Crystals of space group P4/mmm that contain fluorine compared by band gap, density and lattice parameter a

For 12 crystals of space group P4/mmm that contain fluorine, the band gap, density and lattice parameter a listed here come from calculations with PBE, carried out in CP2K. Unlike the other columns, the mean atomic mass needs no calculation of this kind, since it comes straight from the formula.

| crystal | band gap (eV) | density (g/cm³) | mean atomic mass (u) | a (Å) |
|---|---|---|---|---|
| AlH2F | 2.1 | 1.9 | 12.0 | 3.39 |
| SrZnF4 | 3.8 | 4.6 | 38.2 | 3.85 |
| TaO2F | 1.5 | 6.3 | 58.0 | 3.85 |
| ScH2F | 2.2 | 1.8 | 16.5 | 3.89 |
| KWN2F | 0.0 | 6.7 | 54.0 | 3.94 |
| RbWN2F | 0.0 | 7.5 | 63.3 | 3.97 |
| SrCdF4 | 3.9 | 5.0 | 46.0 | 4.01 |
| NbOF2 | 0.0 | 3.7 | 36.7 | 4.13 |
| BaCdF4 | 3.7 | 5.2 | 54.3 | 4.14 |
| InHF2 | 0.8 | 3.7 | 38.5 | 4.29 |
| BaSrF4 | 6.4 | 4.4 | 50.2 | 4.31 |
| Na2CaOF2 | 2.2 | 2.3 | 23.3 | 4.72 |

Of all the crystals listed, RbWN2F has the highest density, namely 7.5 g/cm³, and ScH2F the lowest, namely 1.8 g/cm³. Broadly speaking, a higher density goes hand in hand with a higher mean atomic mass in this table.

AlH2F and ScH2F go against the tendency: AlH2F has the higher density of the two (1.9 g/cm³ against 1.8 g/cm³), while its mean atomic mass is lower (12.0 u against 16.5 u). Density is mean atomic mass divided by volume per atom, so heavier atoms do not guarantee a denser crystal if they are spread out enough. That is what happens with ScH2F: its volume per atom is 15.307 Å³, while that of AlH2F is 10.615 Å³. Among the 3 entries that contain hydrogen, the mean density is 2.5 g/cm³, while for the others it is 5.1 g/cm³.